The table lists 18 crystals of space group P3m1. For each, the Poisson's ratio, elastic constant C44 and Debye temperature come from r2SCAN calculations run in the unnamed code.

| crystal | Poisson's ratio | C44 (GPa) | elastic Debye temperature (K) |
|---|---|---|---|
| Cd3TeSeS | 0.3593 | 12.7 | 181.87 |
| Zn3CdTe3Se | 0.3101 | 17.7 | 211.87 |
| Al3GaIn2Sb6 | 0.2637 | 22.8 | 252.36 |
| TaWGe | 0.3350 | 91.7 | 281.69 |
| GaIn5SbP5 | 0.2895 | 25.7 | 282.21 |
| AlCuAg | 0.3519 | 34.2 | 309.59 |
| Ga2InAs2P | 0.2532 | 35.8 | 327.01 |
| AlIn2AsP2 | 0.2774 | 32.2 | 328.88 |
| GaIn2P3 | 0.2717 | 34.6 | 337.71 |
| AlInAsP | 0.2761 | 30.8 | 340.47 |
| TiAl2Pt | 0.3137 | 59.7 | 361.30 |
| Y3Sc2InP6 | 0.2566 | 50.4 | 423.94 |
| Al3CuIr | 0.2538 | 78.0 | 454.83 |
| Ta2NbSiC4 | 0.3182 | 66.3 | 457.39 |
| MgZnO2 | 0.3476 | 47.2 | 483.70 |
| Hf2TaC2N | 0.2223 | 203.0 | 540.89 |
| YScInN3 | 0.2539 | 93.4 | 591.20 |
| TiAl2Mo3C2 | 0.2259 | 148.1 | 617.89 |

- As a tendency, a higher elastic constant C44 goes with a higher Debye temperature.
- Compare TaWGe with AlInAsP: elastic constant C44 91.7 GPa against 30.8 GPa, Debye temperature 281.69 K against 340.47 K. The elastic constant C44 of TaWGe is higher, and still its Debye temperature is lower.
- TaWGe and YScInN3 have nearly the same elastic constant C44 (91.7 GPa and 93.4 GPa) but clearly different Debye temperatures (281.69 K and 591.20 K).
- Averaged over the 3 crystals that contain carbon, the elastic constant C44 is 139.1 GPa, against 44.5 GPa for the rest.
- The elastic constant C44 ranges from 12.7 GPa for Cd3TeSeS to 203.0 GPa for Hf2TaC2N.